# Table of lattice parameter a and formation energy for crystals of space group P3m1 that contain phosphorus

The following table gives lattice parameter a and formation energy for 9 crystals of space group P3m1 that contain phosphorus, as calculated by VASP at the revTPSS level.

| crystal | a (Å) | formation energy (eV/atom) |
|---|---|---|
| TaWMoP3 | 3.2258 | −0.683 |
| In3AsP2 | 4.2295 | −0.156 |
| Ga2SbP | 4.0808 | −0.147 |
| GaInP2 | 4.0051 | −0.220 |
| HfTiPC | 3.2902 | −0.936 |
| AlGaInP3 | 3.9653 | −0.342 |
| B2PN | 2.8867 | −0.218 |
| In2SbP | 4.3928 | −0.037 |
| Al3AsP2 | 3.9233 | −0.537 |

Formation energy: maximum −0.037 eV/atom for In2SbP, minimum −0.936 eV/atom for HfTiPC. The data show a general tendency for formation energy to increase as lattice parameter a increases.

Al3AsP2 departs from the tendency relative to B2PN: lattice parameter a 3.9233 Å against 2.8867 Å, formation energy −0.537 eV/atom against −0.218 eV/atom. Its formation energy is thus lower although its lattice parameter a is larger. The 4 crystals that contain indium have a mean formation energy of −0.189 eV/atom. For the others, the mean is −0.504 eV/atom.